## Volume per atom, minimum direct gap and density of crystals of three elements

This table covers 11 crystals of three elements. Their volume per atom, minimum direct gap and density were calculated in the unnamed code at the r2SCAN level.

\begin{tabular}{lrrr}
\hline
crystal & volume per atom (Å³) & minimum direct gap (eV) & density (g/cm³) \\
\hline
HfSiO4 (P6\_3mc) & 22.95 & 5.36 & 3.3 \\
LaOF (R-3m) & 15.95 & 4.67 & 6.0 \\
Mg6Se5S (R3) & 25.66 & 3.42 & 3.1 \\
ZnPb2Cl6 (I4/mmm) & 24.11 & 3.42 & 5.3 \\
HfSn3O8 (P-42m) & 11.32 & 2.48 & 8.1 \\
Al3Ga2As5 (C2) & 22.84 & 1.95 & 4.3 \\
GaAl3As4 (R3m) & 22.85 & 1.70 & 4.1 \\
WSnO5 (Amm2) & 13.92 & 0.75 & 6.5 \\
Zn2Cd3O5 (R-3m) & 11.65 & 0.60 & 7.8 \\
LiIn5Se8 (F-43m) & 26.09 & 0.34 & 5.5 \\
Be4Te3O (P-43m) & 17.72 & 0.19 & 5.1 \\
\hline
\end{tabular}

As the density rises, the volume per atom mostly drops, though not in every case. Despite a density of 5.5 g/cm³, higher than the 4.1 g/cm³ of GaAl3As4, LiIn5Se8 has a volume per atom of 26.09 Å³, which is larger than the 22.85 Å³ of GaAl3As4. Despite a larger volume per atom, LiIn5Se8 is denser than GaAl3As4. Its atoms weigh 86.63 u on average, against 56.29 u, and that accounts for the difference. Mean volume per atom: 15.58 Å³ for the 6 crystals that contain oxygen, 24.31 Å³ for the others.